## Density and volume per atom for a set of crystals that contain fluorine

The values of density and volume per atom below were calculated, not measured. They cover 9 crystals that contain fluorine and were obtained with MACE-MPA-0 in MACE 0.3.16. The formula of each crystal fixes its mean atomic mass. The calculations play no part in it.

```
crystal                   mean atomic mass (u)  density (g/cm³)  volume per atom (Å³)
Pb2ClOF (Cmme)                              97            7.214                  22.3
TlF3 (R-3c)                                 65            6.194                  17.5
InTlF6 (R-3)                                54            5.314                  16.9
SrPdF4 (I4/mcm)                             45            4.706                  15.9
CuF2 (P2_1/c)                               34            4.577                  12.3
RbVF3 (cubic perovskite)                    39            4.127                  15.6
Rb2NaFeF6 (Fm-3m)                           36            3.648                  16.6
KCoF3 (cubic perovskite)                    31            3.606                  14.3
MgMn3F8 (Immm)                              28            3.521                  13.4
```

Sorting by the mean atomic mass roughly sorts the crystals by the density as well, in the same direction. The tendency does not hold for RbVF3 and CuF2. RbVF3 has a higher mean atomic mass (39 u vs. 34 u). Its density is nonetheless lower (4.127 g/cm³ vs. 4.577 g/cm³). Despite its heavier atoms, RbVF3 has the lower density. Its volume per atom is 15.6 Å³, while that of CuF2 is 12.3 Å³. The extra volume outweighs the extra mass.